# Calculated product of resistivity and mean free path and lattice parameter c of crystals of space group P6/mmm that contain boron

Calculations with PBE in Quantum ESPRESSO 7.5 yield the product of resistivity and mean free path and lattice parameter c of 10 crystals of space group P6/mmm that contain boron, which the table collects.

| crystal | resistivity × mean free path (×10⁻¹⁶ Ω m²) | c (Å) |
|---|---|---|
| TaB2 | 5.821 | 3.33 |
| NbB2 | 6.031 | 3.33 |
| CrB2 | 6.160 | 3.03 |
| VB2 | 7.215 | 3.03 |
| AlB2 | 9.007 | 3.28 |
| MgB2 | 9.152 | 3.52 |
| ScB2 | 9.989 | 3.52 |
| YB2 | 11.561 | 3.86 |
| HfB2 | 21.804 | 3.49 |
| ZrB2 | 23.148 | 3.54 |

Crystals with a larger lattice parameter c tend to have a larger product of resistivity and mean free path as well, though not without exception. Compare TaB2 and VB2: the first has the larger lattice parameter c, 3.33 Å against 3.03 Å, but its product of resistivity and mean free path is smaller, 5.821 ×10⁻¹⁶ Ω m² against 7.215 ×10⁻¹⁶ Ω m². A nearly equal lattice parameter c, 3.52 Å for ScB2 and 3.49 Å for HfB2, does not mean a similar product of resistivity and mean free path. The values are 9.989 ×10⁻¹⁶ Ω m² and 21.804 ×10⁻¹⁶ Ω m².